### Computed mean nearest-neighbour distance and formation energy of crystals of two elements

Below are 15 crystals of two elements. Their mean nearest-neighbour distance and formation energy come from calculations with PBE+SOC, run in SIESTA 5.4.2. The mean atomic mass follows from the formula alone. No calculation of the crystal is needed for it.

\begin{tabular}{lrrrr}
\hline
crystal & structure & mean atomic mass (u) & mean nearest-neighbour distance (Å) & formation energy (eV/atom) \\
\hline
CsCl & rock salt & 84.2 & 3.5306 & -2.25 \\
ZrN & rock salt & 52.6 & 2.3025 & -1.99 \\
HfN & rock salt & 96.2 & 2.2725 & -1.94 \\
LiCl & rock salt & 21.2 & 2.5879 & -1.93 \\
AlAs & zinc blende & 51.0 & 2.4905 & -0.52 \\
AgCl & rock salt & 71.7 & 2.8205 & -0.51 \\
SrCd & CsCl type & 100.0 & 3.4921 & -0.36 \\
InAs & zinc blende & 94.9 & 2.6876 & -0.25 \\
SrLi & CsCl type & 47.3 & 3.6302 & -0.05 \\
InN & wurtzite & 64.4 & 2.2012 & -0.03 \\
NaSr & CsCl type & 55.3 & 3.8613 & -0.02 \\
InN & zinc blende & 64.4 & 2.2035 & -0.02 \\
CuSn & R-3m & 91.1 & 2.8018 & 0.21 \\
InCu & R-3m & 89.2 & 2.8236 & 0.22 \\
InN & NiAs type & 64.4 & 2.3979 & 0.33 \\
\hline
\end{tabular}

For the formation energy, the two ends of the range are InN (NiAs type) and CsCl. InN (NiAs type) sits at the top with 0.33 eV/atom, and CsCl sits at the bottom with -2.25 eV/atom. The mean atomic mass does not follow the formation energy in any obvious way. Neither one rises or falls with the other across the table. Of the crystals in the table, 3 contain chlorine. These have a mean formation energy of -1.56 eV/atom. The other crystals have a mean of -0.37 eV/atom.